For 8 point defects in crystals that contain hydrogen, maximum gap near the Fermi level and substitution energy were computed with PBEsol, using VASP 6.6.1, and are collected below.

```
crystal	crystal structure	defect	max. gap near the Fermi level (eV)	substitution energy (eV)
AgHF2	R-3m	Pb-doped, cell of 32 atoms	1.84	-1.1
SrGaSiH	P3m1	Al-doped, cell of 36 atoms	0.28	0.0
CaH2	Pnma	Ba-doped, cell of 24 atoms	2.60	0.8
MnH4Cl2O2	C2/m	Se-doped, cell of 36 atoms	0.48	2.0
CuH	wurtzite	Pb-doped, cell of 36 atoms	0.20	2.1
MnNiHO3	Cmc2_1	Au-doped, cell of 24 atoms	0.47	4.1
Cs2PtH6	Fm-3m	Cr-doped, cell of 36 atoms	2.11	4.7
LiH	R-3m	Pb-doped, −2.4% biaxial strain in the (111) plane, cell of 32 atoms	0.28	4.8
```

The highest substitution energy in the table belongs to Pb-doped LiH (4.8 eV), the lowest substitution energy to Pb-doped AgHF2 (−1.1 eV). Across these crystals, substitution energy and maximum gap near the Fermi level do not follow each other in any evident way. For the defect energies, atoms are exchanged with the pure elements and the defects are neutral.